**Crystals of space group P-6m2 that contain oxygen and their formation energy and elastic constant C13**

Listed below are 10 crystals of space group P-6m2 that contain oxygen together with their formation energy and elastic constant C13. These values were obtained from calculations with PBE performed in the unnamed code.

| crystal | formation energy (eV/atom) | C13 (GPa) |
|---|---|---|
| Y2ScAlO6 | -3.375 | 118 |
| ScAlIn2O6 | -2.340 | 104 |
| ScGaIn2O6 | -2.078 | 102 |
| MgZnO2 | -2.003 | 95 |
| YGaIn2O6 | -1.993 | 91 |
| AlGaIn2O6 | -1.958 | 123 |
| ZnIn2GeO6 | -1.397 | 95 |
| GaInCu2O4 | -1.160 | 96 |
| GaInAg2O4 | -1.083 | 73 |
| ZnCdO2 | -1.071 | 88 |

In most cases, a higher formation energy was accompanied by a lower elastic constant C13. This did not hold for AlGaIn2O6 and ScGaIn2O6. The formation energy of AlGaIn2O6, -1.958 eV/atom, exceeded that of ScGaIn2O6, -2.078 eV/atom, but the elastic constant C13 of AlGaIn2O6 was higher, at 123 GPa against 102 GPa. The crystals YGaIn2O6 and AlGaIn2O6 had nearly the same formation energy (-1.993 eV/atom and -1.958 eV/atom) but clearly different values of elastic constant C13 (91 GPa and 123 GPa).